**Calculated outward shift of the neighbours and maximum shift of a host atom of point defects in crystals that contain rhenium**

For this report I calculated the outward shift of the neighbours and maximum shift of a host atom of 12 point defects in crystals that contain rhenium with PET-OMAD-S, using UPET, and the results are collected in the table.

```json
[
  {"crystal": "HfReSi", "crystal structure": "P-62m", "defect": "Si vacancy (9-fold site), cell of 26 atoms", "mean outward shift of neighbours (Å)": -0.032, "max. shift of a host atom (Å)": 0.08},
  {"crystal": "Hf9Re4O3", "crystal structure": "P6_3/mmc", "defect": "Hf-on-Re antisite (next to 6 Hf and 6 Re), cell of 32 atoms", "mean outward shift of neighbours (Å)": 0.044, "max. shift of a host atom (Å)": 0.05},
  {"crystal": "NbReSi", "crystal structure": "P-62m", "defect": "Re vacancy, cell of 26 atoms", "mean outward shift of neighbours (Å)": -0.193, "max. shift of a host atom (Å)": 0.40},
  {"crystal": "ReMo", "crystal structure": "R-3m", "defect": "Mo vacancy, cell of 31 atoms", "mean outward shift of neighbours (Å)": -0.048, "max. shift of a host atom (Å)": 0.08},
  {"crystal": "Ru3Re", "crystal structure": "P6_3/mmc", "defect": "Ru vacancy, cell of 23 atoms", "mean outward shift of neighbours (Å)": -0.017, "max. shift of a host atom (Å)": 0.05},
  {"crystal": "Re7B3", "crystal structure": "P6_3mc", "defect": "B vacancy, cell of 39 atoms", "mean outward shift of neighbours (Å)": -0.055, "max. shift of a host atom (Å)": 0.08},
  {"crystal": "NbReMoS6", "crystal structure": "–", "defect": "S vacancy (next to 1 Mo and 2 Re), sheet, cell of 26 atoms", "mean outward shift of neighbours (Å)": 0.020, "max. shift of a host atom (Å)": 0.09},
  {"crystal": "TaReTe2S2", "crystal structure": "Imm2", "defect": "S-on-Re antisite, cell of 24 atoms", "mean outward shift of neighbours (Å)": -0.043, "max. shift of a host atom (Å)": 0.26},
  {"crystal": "NbReSi4", "crystal structure": "C2/m", "defect": "Re-on-Nb antisite, cell of 36 atoms", "mean outward shift of neighbours (Å)": -0.004, "max. shift of a host atom (Å)": 0.03},
  {"crystal": "ReO3", "crystal structure": "ReO3 type", "defect": "Re vacancy, cell of 31 atoms", "mean outward shift of neighbours (Å)": 0.106, "max. shift of a host atom (Å)": 0.11},
  {"crystal": "ReWO6", "crystal structure": "P4/mmm", "defect": "W-on-Re antisite, cell of 32 atoms", "mean outward shift of neighbours (Å)": 0.024, "max. shift of a host atom (Å)": 0.03},
  {"crystal": "Re3As2S3", "crystal structure": "P-62m", "defect": "S-on-Re antisite, cell of 24 atoms", "mean outward shift of neighbours (Å)": 0.062, "max. shift of a host atom (Å)": 0.15}
]
```

For these crystals, knowing the maximum shift of a host atom does not tell me much about the outward shift of the neighbours.